### Elastic constant C12, static permittivity, elastic constant C33 and formation energy of crystals that contain magnesium

For each of 8 crystals that contain magnesium, the elastic constant C12, static permittivity, elastic constant C33 and formation energy were calculated with PBE in VASP and entered in the table below.

| crystal | C12 (GPa) | static relative permittivity | C33 (GPa) | formation energy (eV/atom) |
|---|---|---|---|---|
| Mg2TiSiO6 (R3) | 143 | 14.8 | 284.4 | -2.82 |
| MgSiO3 (R-3) | 139 | 10.0 | 339.3 | -2.72 |
| MgZnGe2O6 (R3) | 134 | 14.2 | 255.6 | -1.85 |
| Mg2SiSnO6 (R3) | 127 | 11.2 | 252.6 | -2.37 |
| MgZnO2 (P3m1) | 100 | 7.9 | 171.2 | -2.05 |
| MgO (wurtzite) | 95 | 6.1 | 130.9 | -2.66 |
| Mg2ZnCdS4 (P3m1) | 46 | 8.3 | 97.1 | -1.05 |
| MgCdS2 (R3m) | 42 | 8.2 | 90.5 | -1.02 |

The highest static permittivity belongs to Mg2TiSiO6 (14.8) and the lowest to MgO (6.1). On the whole, the static permittivity is higher where the elastic constant C12 is higher. MgZnO2 and Mg2ZnCdS4 do not fit the pattern. With 100 GPa, MgZnO2 has a higher elastic constant C12 than Mg2ZnCdS4 with 46 GPa, yet the static permittivity of MgZnO2 (7.9) is lower than that of Mg2ZnCdS4 (8.3). A mean static permittivity of 12.0 is found for the 3 crystals that contain silicon, and of 8.9 for the rest.